Calculated mean nearest-neighbour distance and minimum direct gap of crystals of three elements

The table lists the mean nearest-neighbour distance and minimum direct gap of 7 crystals of three elements, calculated with PBE in VASP 6.6.1.

```
crystal    structure  mean nearest-neighbour distance (Å)  minimum direct gap (eV)
Pb3TeSe2        Immm                                3.118                      0.4
Na3Li3Sb2       P3m1                                2.946                      0.9
Hg4PbS5         Imm2                                2.621                      0.8
Mg2SeS            Cm                                2.507                      2.8
CaBi2O4         Imma                                2.311                      1.9
Zr3HfO8         Amm2                                2.074                      4.2
TiSiO4           I-4                                1.662                      4.2
```

The 3 crystals that contain oxygen have a mean minimum direct gap of 3.4 eV, the others a mean of 1.2 eV. Where the minimum direct gap is larger, the mean nearest-neighbour distance is usually smaller. Compare Na3Li3Sb2 and Hg4PbS5: the minimum direct gap is 0.9 eV for Na3Li3Sb2 and 0.8 eV for Hg4PbS5, yet the mean nearest-neighbour distance of Na3Li3Sb2, 2.946 Å, is larger than that of Hg4PbS5, 2.621 Å.